Calculated maximum gap near the Fermi level, distance to the site's neighbours and change in volume per atom for platinum-doped crystals that contain silicon

The table lists the maximum gap near the Fermi level, distance to the site's neighbours and change in volume per atom of 6 platinum-doped crystals that contain silicon, all calculated with HSE06 in the unnamed plane-wave code.

| crystal | crystal structure | defect | max. gap near the Fermi level (eV) | mean distance to neighbours (Å) | change in volume (%) |
|---|---|---|---|---|---|
| Ni2SiO4 | spinel | Pt-doped, cell of 28 atoms | 2.3 | 2.2208 | 3.707 |
| SiO2 | P4_2/mnm | Pt-doped, cell of 48 atoms | 5.1 | 1.9325 | 2.412 |
| Si3N4 | P6_3/m | Pt-doped, cell of 42 atoms | 2.0 | 1.9862 | 1.282 |
| Si2N2O | Cmc2_1 | Pt-doped, cell of 40 atoms | 2.6 | 1.9752 | 0.881 |
| BaSi2 | Pnma | Pt-doped, cell of 24 atoms | 0.6 | 2.5024 | -0.538 |
| CdSiP2 | I-42d | Pt-doped, cell of 40 atoms | 1.1 | 2.3632 | -1.660 |

On the whole, the distance to the site's neighbours is smaller where the maximum gap near the Fermi level is larger, although the rule is not strict. One exception is Pt-doped Ni2SiO4, which has a larger maximum gap near the Fermi level than Pt-doped Si3N4 (2.3 eV against 2.0 eV) but a larger distance to the site's neighbours (2.2208 Å against 1.9862 Å). The largest distance to the site's neighbours belongs to Pt-doped BaSi2 (2.5024 Å) and the smallest to Pt-doped SiO2 (1.9325 Å).